Electron affinity and ionisation energy across a set of single layers

Here we look at 14 single layers. For each one, the electron affinity and ionisation energy were computed with HSE06, using VASP, and the results are collected in the table. Before these calculations, the crystal structures had been relaxed with a different method, PBEsol.

```
crystal	electron affinity (eV)	ionisation energy (eV)
Hf3Se2S4	4.85	6.527
ScInSb4Se8Br2	4.06	5.834
CoCl2	3.93	7.821
GeBr2	3.78	6.930
WMoTe4	3.45	5.097
Na2O	1.41	3.323
BAs	4.01	5.182
ScSbTe3	4.59	5.390
SnBr2	3.96	6.928
MnNi2Cl6	3.89	7.586
Bi2Te2S	4.36	5.902
NiCl2	3.84	7.971
Pt3Te2Se4	4.09	5.723
Bi4Sb2Se9	4.84	5.899
```

The largest electron affinity belongs to Hf3Se2S4 (4.85 eV), the smallest to Na2O (1.41 eV). If you look for a link between electron affinity and ionisation energy here, you will not find a clear one. Splitting the table helps here. Crystals that contain selenium, 4 in all, average 4.46 eV in electron affinity, and the rest average 3.72 eV.